# Computed distance to the site's neighbours, change in volume per atom and density of states near the Fermi level for point defects in crystals that contain tin

Using r2SCAN in VASP, we calculated the distance to the site's neighbours, change in volume per atom and density of states near the Fermi level of 11 point defects in crystals that contain tin, and the results are collected in the table below.

\begin{tabular}{lrrrrr}
\hline
crystal & crystal structure & defect & mean distance to neighbours (Å) & change in volume (\%) & DOS within 0.4 eV of the Fermi level (states/eV per atom) \\
\hline
Si7Sn & P3m1 & P-doped, cell of 32 atoms & 2.3795 & -0.47 & 0.14 \\
In2Ag3Sn & P4/mmm & Pb-doped, cell of 24 atoms & 3.1460 & 1.58 & 0.34 \\
SnC & R-3m & Sb-doped, cell of 28 atoms & 2.2321 & 0.22 & 0.19 \\
GeSn & zinc blende & 12.5\% In & 2.6231 & -0.09 & 0.17 \\
AuSn & NiAs type & 12.5\% Pd & 2.8080 & -3.05 & 0.37 \\
Ag12Sn3Sb & Pmm2 & 8.33\% Mg & 3.0024 & 0.74 & 0.24 \\
Ge3Sn & P3m1 & 16.7\% P & 2.5210 & -2.05 & 0.17 \\
Si5Ge4Sn & R3m & 8.33\% Sb & 2.6060 & 1.57 & 0.17 \\
ZrAg5Sn2 & Pmm2 & Bi-doped, cell of 32 atoms & 3.1282 & 1.38 & 0.40 \\
LaSn3 & Cu3Au type & Y-doped, cell of 32 atoms & 3.3365 & -0.78 & 0.53 \\
Hf2SnC & P6\_3/mmc & Ga-doped, cell of 32 atoms & 3.1690 & -0.82 & 0.32 \\
\hline
\end{tabular}

No crystal in the table has a density of states near the Fermi level above that of Y-doped LaSn3, which comes to 0.53 states/eV per atom, and none falls below that of P-doped Si7Sn, at 0.14 states/eV per atom. Where the density of states near the Fermi level is higher, the distance to the site's neighbours is usually larger as well. The comparison of Sb-doped SnC with GeSn with 12.5% In goes against the trend. With 0.19 states/eV per atom to 0.17 states/eV per atom, Sb-doped SnC has the higher density of states near the Fermi level, but with 2.2321 Å to 2.6231 Å, its distance to the site's neighbours is the smaller of the two. If the table is split in two, the 3 crystals that contain germanium average 0.17 states/eV per atom in density of states near the Fermi level, while the remaining ones average 0.32 states/eV per atom.